## Calculated maximum atomic spin moment and defect formation energy for point defects in crystals that contain boron

Below are 14 point defects in crystals that contain boron. For each, the table gives maximum atomic spin moment and defect formation energy as calculated with PBEsol in the unnamed plane-wave code.

```
crystal,crystal structure,defect,max. spin moment of an atom (μB),defect formation energy (eV)
FeNiB,Ima2,"Ni-on-Fe antisite, cell of 24 atoms",1.841,-0.098
FeCoB,Fmmm,"Co-on-Fe antisite, cell of 36 atoms",1.852,0.147
Co9Ge4B2,I-42m,"Co interstitial, cell of 31 atoms",0.933,1.139
Mg3BN3,P4/mmm,"B interstitial, cell of 57 atoms",0.056,1.526
Fe2B,I4/mcm,"Fe-on-B antisite, cell of 24 atoms",1.556,1.650
FeNiB2,I-4m2,"Fe vacancy, cell of 31 atoms",0.900,1.877
FeNi3B4,Pm,"O interstitial, cell of 33 atoms",0.373,2.219
Fe6Ge2B,P-62m,"Ge vacancy, cell of 26 atoms",2.378,2.350
FeBO3,R-3c,"O interstitial, cell of 41 atoms",3.594,2.750
AlBN2,Pmc2_1,"H interstitial, cell of 65 atoms",0.128,3.113
EuB6,Pm-3m,"B vacancy, cell of 27 atoms",6.596,3.546
BC2N,P222_1,"N interstitial, −0.8% biaxial strain in the (010) plane, cell of 65 atoms",0.238,7.601
BaAl2B2O7,R32,"Ba vacancy, cell of 47 atoms",0.139,10.343
GaBO3,R-3c,"B vacancy, cell of 39 atoms",0.743,10.622
```

The defect formation energy of the B vacancy in GaBO3 is 10.622 eV, the highest here. The defect formation energy of the Ni-on-Fe antisite in FeNiB is -0.098 eV, the lowest here. The defect formation energy does not follow the maximum atomic spin moment in any clear way in these data. Mean defect formation energy: 7.905 eV for the 3 crystals that contain oxygen, 2.279 eV for the rest. The energies listed assume neutral defects and the pure elements as the source and sink of atoms.